## Crystals of four elements: net spin moment per atom, volume per atom and density

We ran PBE+D3(BJ) calculations in VASP on 8 crystals of four elements, and the table shows the resulting net spin moment per atom, volume per atom and density. While the other values are calculated, the mean atomic mass is read off from the composition given by the formula.

<table>
<tr><th>crystal</th><th>structure</th><th>net moment per atom (μB)</th><th>volume per atom (Å³)</th><th>density (g/cm³)</th><th>mean atomic mass (u)</th></tr>
<tr><td>Zr2VTe3Se3</td><td>P3m1</td><td>0.130</td><td>24.683</td><td>6.377</td><td>95</td></tr>
<tr><td>ZrVTe2S2</td><td>P3m1</td><td>0.045</td><td>22.222</td><td>5.747</td><td>77</td></tr>
<tr><td>Nb2Mo2Te3Se5</td><td>P3m1</td><td>0.085</td><td>22.056</td><td>7.249</td><td>96</td></tr>
<tr><td>VSnSe2S2</td><td>C2/m</td><td>0.131</td><td>21.284</td><td>5.094</td><td>65</td></tr>
<tr><td>VPtSe3S</td><td>P3m1</td><td>0.209</td><td>19.390</td><td>7.351</td><td>86</td></tr>
<tr><td>TiVSe3S</td><td>Pm</td><td>0.156</td><td>19.007</td><td>5.355</td><td>61</td></tr>
<tr><td>V2W2Se5S3</td><td>P3m1</td><td>0.132</td><td>18.525</td><td>7.176</td><td>80</td></tr>
<tr><td>ZnNiBrN</td><td>R3m</td><td>0.460</td><td>13.798</td><td>6.559</td><td>54</td></tr>
</table>

As a rule of thumb for this table, a larger volume per atom goes along with a smaller net spin moment per atom, though not in every case. VPtSe3S and V2W2Se5S3 break the pattern: VPtSe3S has the larger volume per atom of the two (19.390 Å³ versus 18.525 Å³), and still its net spin moment per atom (0.209 μB) is larger than that of V2W2Se5S3 (0.132 μB).

Of all the crystals in the table, Zr2VTe3Se3 has the largest volume per atom at 24.683 Å³, while ZnNiBrN has the smallest at 13.798 Å³. For the 3 crystals that contain tellurium, the volume per atom averages 22.987 Å³, whereas the other crystals come to 18.401 Å³ on average.